Runs with PBEsol in VASP 6.6.1 give the work function, mean nearest-neighbour distance and maximum atomic spin moment of 6 films with (11-20) faces that contain copper shown below.

| crystal | crystal structure | film | work function (eV) | mean nearest-neighbour distance (Å) | max. spin moment of an atom (μB) |
|---|---|---|---|---|---|
| Ni3Cu2Pt(11-20) | – | 7 Å, Pt at the surface | 5.1 | 2.44 | 0.720 |
| Al2CoCu3(11-20) | R-3m | 3.9 Å | 4.5 | 2.40 | 1.151 |
| CoCu(11-20) | WC type | 12.3 Å | 4.5 | 2.39 | 1.814 |
| Co3CuPd2(11-20) | – | 8 Å, Cu at the surface | 4.6 | 2.38 | 1.875 |
| CrCuSe2(11-20) | R3m | 3.7 Å | 4.8 | 2.35 | 2.983 |
| Co2Cu(11-20) | CdI2 type | 3.7 Å | 4.5 | 2.32 | 1.849 |

The mean nearest-neighbour distance ranges from 2.32 Å for Co2Cu(11-20) to 2.44 Å for Ni3Cu2Pt(11-20). Sorting by mean nearest-neighbour distance roughly reverses the order by maximum atomic spin moment: the larger the mean nearest-neighbour distance, the smaller the maximum atomic spin moment, on the whole. Not every pair follows the rule. The mean nearest-neighbour distance of Co3CuPd2(11-20) is larger than that of Co2Cu(11-20), 2.38 Å against 2.32 Å, yet its maximum atomic spin moment, 1.875 μB, is larger than that of Co2Cu(11-20), 1.849 μB.